**Volume per atom and density of crystals of space group P3m1 that contain copper**

Below are volume per atom and density of 16 crystals of space group P3m1 that contain copper. We calculated them with UPET 0.3.1 at the PET-OMat-S level. Not every crystal here is known to be makeable. Calculations like these cannot settle that. Some exist only on paper.

```
crystal,volume per atom (Å³),density (g/cm³)
LiCuCl2,20.2,2.91
CuInS2,21.8,4.62
Cu2BrCl,21.4,4.70
NaCu4Se2S2,18.3,5.02
YZnCuP2,17.9,5.20
NaCu4Se3S,19.1,5.28
FeCu2Se2S,18.6,5.56
Al4Ni3Cu2Ir,13.9,7.20
In7Ni4Cu3,20.1,7.25
Zr2CoCuSn2,18.9,7.95
In3CoCu,18.7,8.30
GaCuAg,15.6,8.58
Co3Ni4Cu3,11.1,9.03
CuPd2Sn,17.0,9.66
Al2Cu2Ag2Au3,15.9,11.47
CoCu2Pt3,13.8,15.42
```

Of all entries, CoCu2Pt3 has the highest density, 15.42 g/cm³. LiCuCl2 has the lowest one, 2.91 g/cm³. Crystals with a higher density mostly have a smaller volume per atom. In7Ni4Cu3 breaks the pattern when set beside NaCu4Se2S2. Its density is higher (7.25 g/cm³ against 5.02 g/cm³). Its volume per atom, however, is larger (20.1 Å³ against 18.3 Å³). Density is the mean atomic mass divided by the volume per atom. For In7Ni4Cu3, the volume per atom is larger than for NaCu4Se2S2. But the mean atomic mass is also larger: 87.8 u against 55.5 u. That difference in mass is why In7Ni4Cu3 ends up denser. Averaged over the 4 crystals that contain cobalt, the density is 10.18 g/cm³. For the rest it is 6.45 g/cm³.